# A table of electron affinity, band gap and ionisation energy for films with (001) faces

In this example, VASP and HSE06 were used to calculate the electron affinity, band gap and ionisation energy for 18 films with (001) faces, and the results are collected in the table below. These calculations start from structures that had already been relaxed with PBEsol.

```
crystal,crystal structure,film,electron affinity (eV),band gap (eV),ionisation energy (eV)
ZrHfO4(001),–,"7 Å, O at the surface",1.7,5.20,6.873
HfTiO4(001),C2/m,12.9 Å,3.0,4.81,7.774
Sb2O3(001),Pccn,10.8 Å,3.1,2.89,6.019
GeSnO4(001),P2_1/c,9.8 Å,6.4,2.20,8.640
TiO2(001),rutile,7.4 Å,3.5,3.13,6.648
KF(001),rock salt,21.2 Å,0.8,6.73,7.557
NaBH4(001),P4_2/nmc,14.5 Å,0.8,6.93,7.718
Si3Ge2(001),C2/m,"10.6 Å, H-capped",3.4,1.93,5.286
Si(001),diamond,"8.2 Å, H-capped",3.4,2.18,5.588
PbSe(001),rock salt,9.2 Å,3.5,1.19,4.715
CdSb(001),Pbca,17.1 Å,3.8,1.00,4.759
ZrO2(001),–,"8 Å, O at the surface",2.6,5.52,8.166
BiAsO4(001),I4_1/a,5.8 Å,4.1,4.01,8.159
PdPtTe4(001),P2_1/c,6.6 Å,4.6,0.55,5.191
InI(001),Cmcm,7.0 Å,3.2,2.34,5.572
Sc2SnO5(001),–,"10 Å, O at the surface",1.7,4.80,6.452
SiGeN2O(001),P2_1,14.4 Å,3.2,4.25,7.425
NaTaO3(001),Pnma,8.2 Å,3.5,3.82,7.298
```

Looking down the column, NaBH4(001) has the largest band gap in the table (6.93 eV), while PdPtTe4(001) has the smallest (0.55 eV). Next, compare electron affinity and band gap. In this table, a larger electron affinity usually goes along with a smaller band gap. Exceptions do occur, such as BiAsO4(001) compared with Si3Ge2(001). With 4.1 eV against 3.4 eV, BiAsO4(001) has the larger electron affinity, but its band gap (4.01 eV) is larger than that of Si3Ge2(001) (1.93 eV).